## On the minimum optical phonon frequency and shear modulus of crystals that contain copper

In this table you will find 10 crystals that contain copper. I computed their minimum optical phonon frequency and shear modulus with MACE-MPA-0, running MACE.

```
crystal,structure,min. optical phonon at Γ (cm⁻¹),shear modulus (GPa)
CuAgSb2Se4,Pmn2_1,16,12
Al4Cu,C2/m,84,19
Al8Cu2AgPt,C222,57,33
TaCu,R-3m,84,34
Al3NiCuPt,Amm2,92,43
Nb2CuRu,P4/mmm,67,49
Al8Cu2PtRu,C222,67,52
LiCuOs2O6,R32,-198,66
TaCo3CuW,R3m,20,77
Co2NiCu,Cmmm,93,93
```

If there is a connection between minimum optical phonon frequency and shear modulus in these crystals, the table does not show it clearly. Negative numbers in the frequency column are not physical frequencies below zero. They stand for imaginary frequencies, and these indicate that the structure is unstable in this form.